**Table of volume per atom and elastic constant C13 for crystals that contain phosphorus**

Below are calculated values of the volume per atom and elastic constant C13 for 9 crystals that contain phosphorus. The method is PET-OMAD-S, and the program is UPET.

```
crystal      structure  volume per atom (Å³)  C13 (GPa)
AlGa3P2N2         P3m1                 15.47         65
Zr3PC              R3c                 17.45         99
CuSiP2           I-42d                 17.46         87
Zr3Si3P8           P-6                 18.70         38
AlTlPt4P3I3       P3m1                 21.22         39
In2SbP            R-3m                 23.82         47
Al2SbP           P-4m2                 24.43         49
AlIn3As2P2         R3m                 25.44         36
AlGa2Sb2P         P3m1                 25.78         31
```

The table shows an inverse link. A higher elastic constant C13 mostly comes with a smaller volume per atom. Al2SbP does not fit the pattern when set beside Zr3Si3P8. Its elastic constant C13 is higher (49 GPa against 38 GPa). Its volume per atom is larger (24.43 Å³ against 18.70 Å³). The mean elastic constant C13 is 44 GPa for the 5 crystals that contain aluminium. It is 68 GPa for the remaining crystals. The elastic constant C13 ranges from 31 GPa for AlGa2Sb2P to 99 GPa for Zr3PC.